For each of 9 films with (001) faces that contain germanium, the table gives the mean nearest-neighbour distance and surface energy as calculated with MACE-MPA-0 in MACE.

| crystal | crystal structure | film | mean nearest-neighbour distance (Å) | surface energy (J/m²) |
|---|---|---|---|---|
| NiPd2RuGe2(001) | P-4m2 | 12.8 Å | 2.5017 | 1.1 |
| Cr2MoGe6(001) | C222 | 13.4 Å | 2.6147 | 0.8 |
| CoPdGe2(001) | P2_1 | 4.9 Å | 2.4546 | 0.8 |
| HfGe2(001) | Cmcm | 3.8 Å | 2.6667 | 1.2 |
| Ge(001) | Pm-3m | 8.1 Å | 2.5992 | 0.4 |
| TiGe2(001) | Fddd | 11.0 Å | 2.6294 | 1.4 |
| MgGeO3(001) | C2/c | 5.1 Å | 1.8018 | 1.1 |
| MoSiGe(001) | Cmcm | 7.0 Å | 2.5769 | 1.6 |
| CoRuSiGe(001) | P2_1 | 4.7 Å | 2.3124 | 1.7 |

CoRuSiGe(001) has the highest surface energy (1.7 J/m²), while Ge(001) has the lowest surface energy (0.4 J/m²). In this table the mean nearest-neighbour distance and the surface energy show no clear relation. Ge(001) (2.5992 Å) and MoSiGe(001) (2.5769 Å) differ little in mean nearest-neighbour distance. Their surface energy, however, is 0.4 J/m² and 1.6 J/m² respectively.